**On the distance to the site's neighbours, substitution energy and density of states near the Fermi level of vanadium-doped crystals**

We calculated the distance to the site's neighbours, substitution energy and density of states near the Fermi level of 15 vanadium-doped crystals with HSE06, running the unnamed code, and the values are set out in the table below.

| crystal | crystal structure | defect | mean distance to neighbours (Å) | substitution energy (eV) | DOS within 0.4 eV of the Fermi level (states/eV per atom) |
|---|---|---|---|---|---|
| Ta2GaC | P6_3/mmc | V-doped, cell of 32 atoms | 2.0634 | 0.21 | 0.298 |
| Al5Mo | P6_322 | V-doped, cell of 36 atoms | 2.7582 | 0.52 | 0.152 |
| NbB2 | P6/mmm | V-doped, cell of 54 atoms | 2.3915 | 0.36 | 0.292 |
| Pd | fcc | V-doped, cell of 27 atoms | 2.6973 | -2.30 | 1.121 |
| NbIr | P4/mmm | V-doped, cell of 32 atoms | 2.7350 | -0.09 | 0.636 |
| Ti2Rh | I4/mmm | V-doped, cell of 27 atoms | 2.8590 | 0.53 | 0.341 |
| Ta2Ni3 | P4/nmm | V-doped, cell of 40 atoms | 2.5157 | 0.69 | 0.333 |
| Ti5Si3 | P6_3/mcm | V-doped, cell of 48 atoms | 2.5520 | -0.15 | 0.405 |
| GaMo2C | P6_3/mmc | V-doped, cell of 32 atoms | 2.0006 | -1.10 | 0.440 |
| TaN | WC type | V-doped, cell of 36 atoms | 2.1952 | 0.19 | 0.028 |
| MoSi2 | I4/mmm | V-doped, cell of 27 atoms | 2.5667 | 0.32 | 0.156 |
| Ru | hcp | V-doped, cell of 36 atoms | 2.6480 | -0.79 | 0.629 |
| Al | I4/mmm | V-doped, cell of 36 atoms | 2.7712 | -0.53 | 0.362 |
| Ta3Au | Pm-3n | V-doped, cell of 32 atoms | 3.0107 | -0.54 | 0.799 |
| Cr23C6 | Fm-3m | V-doped, cell of 29 atoms | 2.5652 | -1.67 | 0.492 |

In most cases, a crystal with a higher density of states near the Fermi level than another had a lower substitution energy. This did not hold for V-doped Ti2Rh and V-doped TaN. The density of states near the Fermi level of V-doped Ti2Rh was higher (0.341 states/eV per atom against 0.028 states/eV per atom), while its substitution energy was higher (0.53 eV against 0.19 eV). The values of the substitution energy spanned the range between V-doped Pd, with -2.30 eV, and V-doped Ta2Ni3, with 0.69 eV. Each defect was neutral, and its energy was taken relative to the pure elements with which atoms were exchanged.